The table lists the calculated bulk modulus and longitudinal speed of sound of 12 crystals that contain antimony, obtained with MACE-MPA-0 in MACE 0.3.16.

| crystal | structure | bulk modulus (GPa) | longitudinal speed of sound (km/s) |
|---|---|---|---|
| Li3SbO4 | Pmn2_1 | 60.5 | 5.4 |
| InBSbAs | R3m | 56.1 | 3.9 |
| Re2SbS2 | P2_1/m | 81.7 | 3.8 |
| Ba2AlSbO6 | P4/mmm | 133.0 | 6.2 |
| TiMnSbAs | P3m1 | 67.1 | 4.5 |
| GaB3SbAs3 | Pmm2 | 99.9 | 5.5 |
| Ga2In2SbAs2P | Pm | 53.3 | 4.1 |
| GaIn3Sb3P | Amm2 | 44.3 | 3.7 |
| Sb4Te3Se3 | C2/m | 19.9 | 2.5 |
| Li6BiSb | P4/mmm | 30.4 | 3.9 |
| LaRu2SbO6 | R3 | 135.0 | 5.0 |
| AlSb3As2P2 | Pm | 42.1 | 3.5 |

A higher longitudinal speed of sound tends to go with a higher bulk modulus. Although the longitudinal speed of sound of Ga2In2SbAs2P is higher than that of Re2SbS2 (4.1 km/s against 3.8 km/s), its bulk modulus is lower (53.3 GPa against 81.7 GPa). The bulk modulus ranges from 19.9 GPa for Sb4Te3Se3 to 135.0 GPa for LaRu2SbO6. The 3 crystals that contain oxygen have a mean bulk modulus of 109.5 GPa, the others one of 55.0 GPa.